### Calculated shear modulus, elastic constant C12 and formation energy of crystals of three elements

Calculated values of shear modulus, elastic constant C12 and formation energy for 19 crystals of three elements are collected in the table. The calculations used r2SCAN in the unnamed code.

```json
[
  {"crystal": "InAg2Au", "structure": "P-6m2", "shear modulus (GPa)": 21.3, "C12 (GPa)": 77, "formation energy (eV/atom)": 0.0129},
  {"crystal": "InCuAg2", "structure": "I-4m2", "shear modulus (GPa)": 22.3, "C12 (GPa)": 95, "formation energy (eV/atom)": 0.0275},
  {"crystal": "Ac2ZnGe", "structure": "Heusler", "shear modulus (GPa)": 22.4, "C12 (GPa)": 38, "formation energy (eV/atom)": -0.4625},
  {"crystal": "CsCd4P3", "structure": "R-3m", "shear modulus (GPa)": 24.1, "C12 (GPa)": 36, "formation energy (eV/atom)": -0.2981},
  {"crystal": "ThBiTe", "structure": "P4/nmm", "shear modulus (GPa)": 30.1, "C12 (GPa)": 68, "formation energy (eV/atom)": -1.0784},
  {"crystal": "In4As3P", "structure": "P-43m", "shear modulus (GPa)": 30.2, "C12 (GPa)": 47, "formation energy (eV/atom)": -0.3854},
  {"crystal": "Li2PtSb", "structure": "F-43m", "shear modulus (GPa)": 33.2, "C12 (GPa)": 80, "formation energy (eV/atom)": -0.7339},
  {"crystal": "BeCu3S4", "structure": "P-43m", "shear modulus (GPa)": 33.2, "C12 (GPa)": 77, "formation energy (eV/atom)": -0.5046},
  {"crystal": "MgTiN2", "structure": "P3m1", "shear modulus (GPa)": 41.8, "C12 (GPa)": 202, "formation energy (eV/atom)": -1.4108},
  {"crystal": "TiAlAg", "structure": "P3m1", "shear modulus (GPa)": 44.8, "C12 (GPa)": 69, "formation energy (eV/atom)": -0.0404},
  {"crystal": "AlGaO3", "structure": "cubic perovskite", "shear modulus (GPa)": 75.9, "C12 (GPa)": 139, "formation energy (eV/atom)": -1.6882},
  {"crystal": "Ta2PtW", "structure": "P4/mmm", "shear modulus (GPa)": 87.8, "C12 (GPa)": 172, "formation energy (eV/atom)": -0.3040},
  {"crystal": "BaNbO3", "structure": "cubic perovskite", "shear modulus (GPa)": 96.9, "C12 (GPa)": 108, "formation energy (eV/atom)": -3.1161},
  {"crystal": "TiAlRu2", "structure": "Heusler", "shear modulus (GPa)": 100.9, "C12 (GPa)": 157, "formation energy (eV/atom)": -0.8355},
  {"crystal": "Al2RhIr", "structure": "P4/mmm", "shear modulus (GPa)": 113.0, "C12 (GPa)": 167, "formation energy (eV/atom)": -1.1063},
  {"crystal": "ZrMoN", "structure": "P3m1", "shear modulus (GPa)": 113.2, "C12 (GPa)": 102, "formation energy (eV/atom)": -0.8112},
  {"crystal": "ThAl4C4", "structure": "I4/m", "shear modulus (GPa)": 113.4, "C12 (GPa)": 92, "formation energy (eV/atom)": -0.3888},
  {"crystal": "Ti2CO", "structure": "R-3m", "shear modulus (GPa)": 145.8, "C12 (GPa)": 146, "formation energy (eV/atom)": -1.9934},
  {"crystal": "TiMoN2", "structure": "P6_3/mmc", "shear modulus (GPa)": 213.6, "C12 (GPa)": 195, "formation energy (eV/atom)": -1.0775}
]
```

The elastic constant C12 is highest for MgTiN2 (202 GPa) and lowest for CsCd4P3 (36 GPa). The elastic constant C12 and the shear modulus tend to rise together: a crystal whose elastic constant C12 is higher usually has a higher shear modulus. Against the trend, the shear modulus of MgTiN2 (41.8 GPa) is lower than that of ThAl4C4 (113.4 GPa), even though the elastic constant C12 of MgTiN2 is higher, 202 GPa against 92 GPa. On average, the elastic constant C12 is 166 GPa for the 3 crystals that contain nitrogen and 98 GPa for the others.